# Computed surface energy and mean nearest-neighbour distance for films with (110) faces

This table brings together 8 films with (110) faces and their surface energy and mean nearest-neighbour distance. The numbers come from MACE-MPA-0 calculations run in MACE.

| crystal | crystal structure | film | surface energy (J/m²) | mean nearest-neighbour distance (Å) |
|---|---|---|---|---|
| CoNiB(110) | Fmmm | 3.6 Å | 2.43 | 1.9686 |
| WMoN(110) | P2/m | 4.9 Å | 1.59 | 2.0617 |
| CaO(110) | rock salt | 3.4 Å | 1.18 | 2.1572 |
| HfN(110) | rock salt | 9.5 Å | 2.38 | 2.1943 |
| BeCo2Si(110) | Heusler | 5.6 Å | 2.20 | 2.2812 |
| NiCuSe2S2(110) | P2/m | 8.7 Å | 0.20 | 2.2905 |
| Al2NiCu(110) | P4/mmm | 6.1 Å | 1.23 | 2.4857 |
| ZnTe(110) | zinc blende | 4.4 Å | 0.17 | 2.6119 |

A larger mean nearest-neighbour distance mostly goes with a lower surface energy in this table, although the trend is not strict. HfN(110) goes against this: its mean nearest-neighbour distance is larger than that of WMoN(110) (2.1943 Å against 2.0617 Å), yet its surface energy is higher (2.38 J/m² against 1.59 J/m²). Looking down the mean nearest-neighbour distance column, the largest value belongs to ZnTe(110) (2.6119 Å) and the smallest to CoNiB(110) (1.9686 Å).